The table lists 8 crystals of space group Amm2 that contain phosphorus with their density of states near the Fermi level, volume per atom and density. All values were calculated with PBE in VASP.

```
crystal      DOS within 0.2 eV of the Fermi level (states/eV per atom)  volume per atom (Å³)  density (g/cm³)
FeCoP                                                            0.525                10.906             7.40
TaRe2Mo2P5                                                       0.516                14.693            10.17
AlIn3BiP3                                                        0.201                24.166             5.78
Ta2Cu2P3Cl3                                                      0.483                18.168             6.29
Ta2Ag2P3Cl3                                                      0.493                19.806             6.51
In3AuAs3P                                                        0.358                27.693             5.97
In3BiAs3P                                                        0.223                30.992             5.42
Ta2Au2P3Cl3                                                      0.396                19.591             8.10
```

The highest density belongs to TaRe2Mo2P5, with 10.17 g/cm³. The lowest density belongs to In3BiAs3P, with 5.42 g/cm³. Crystals with a larger volume per atom tend to have a lower density. The rule is not strict.

TaRe2Mo2P5 and FeCoP break the pattern. With 14.693 Å³ against 10.906 Å³, TaRe2Mo2P5 has the larger volume per atom. Its density of 10.17 g/cm³ is higher than the 7.40 g/cm³ of FeCoP. Why is TaRe2Mo2P5 denser than FeCoP, despite more room per atom? Its mean atomic mass is 90.01 u, against 48.58 u. The heavier atoms outweigh the extra volume. Density is simply mass per atom divided by volume per atom. The mean density is 5.72 g/cm³ for the 3 crystals that contain indium, and 7.69 g/cm³ for the rest. The series Ta2Cu2P3Cl3 6.29 g/cm³, Ta2Ag2P3Cl3 6.51 g/cm³, Ta2Au2P3Cl3 8.10 g/cm³ changes one element at a time, down a single group. The density grows steadily along it.